The minimum direct gap and volume per atom given here for 8 crystals of four elements came from PBEsol calculations run in VASP. The column of mean atomic mass was derived from the chemical formula alone and was not calculated.

```
crystal	minimum direct gap (eV)	mean atomic mass (u)	volume per atom (Å³)
SrTi2PbO6 (P-6m2)	1.6	48.65	13.222
Pb6Te3Se2S (P3m1)	0.9	151.33	39.198
Na2BiSbO4 (C2)	1.0	55.09	15.115
Ca2ScNbO6 (I4/m)	3.2	31.40	12.201
WSi2GeO8 (P3m1)	2.5	36.72	21.541
LaSc2SbO6 (R32)	1.1	44.66	12.870
TiNbAlO6 (P4_2nm)	1.9	29.31	10.286
Ba5In4Te4S7 (Imm2)	1.2	94.04	30.748
```

The minimum direct gap ranged from 0.9 eV for Pb6Te3Se2S to 3.2 eV for Ca2ScNbO6. A higher mean atomic mass tended to go with a smaller minimum direct gap in this table. SrTi2PbO6 and LaSc2SbO6 did not fit this. The mean atomic mass of SrTi2PbO6 was higher (48.65 u against 44.66 u), but its minimum direct gap, 1.6 eV, was larger than the 1.1 eV of LaSc2SbO6.